# Density of states near the Fermi level and work function for a set of films with (100) faces

The table lists the density of states near the Fermi level and work function of 6 films with (100) faces, calculated with MS2 in GPAW 26.7.0. The crystal structures used here had previously been relaxed with r2SCAN.

```
crystal,crystal structure,film,DOS within 0.2 eV of the Fermi level (states/eV per atom),work function (eV)
NaAlGe(100),P4/nmm,12.4 Å,0.06,3.29
LaRhGe3(100),I4mm,6.6 Å,0.36,3.98
CaPd2Ge2(100),I4/mmm,8.5 Å,0.53,4.10
NiAg2Sn(100),P4/nmm,8.4 Å,0.44,4.46
CoP(100),Pnma,12.5 Å,0.43,5.11
CrO2(100),P4_2/mnm,11.0 Å,0.24,6.56
```

The highest density of states near the Fermi level in the table belongs to CaPd2Ge2(100) (0.53 states/eV per atom), the lowest density of states near the Fermi level to NaAlGe(100) (0.06 states/eV per atom). Within this set, the density of states near the Fermi level gives no useful indication of the work function.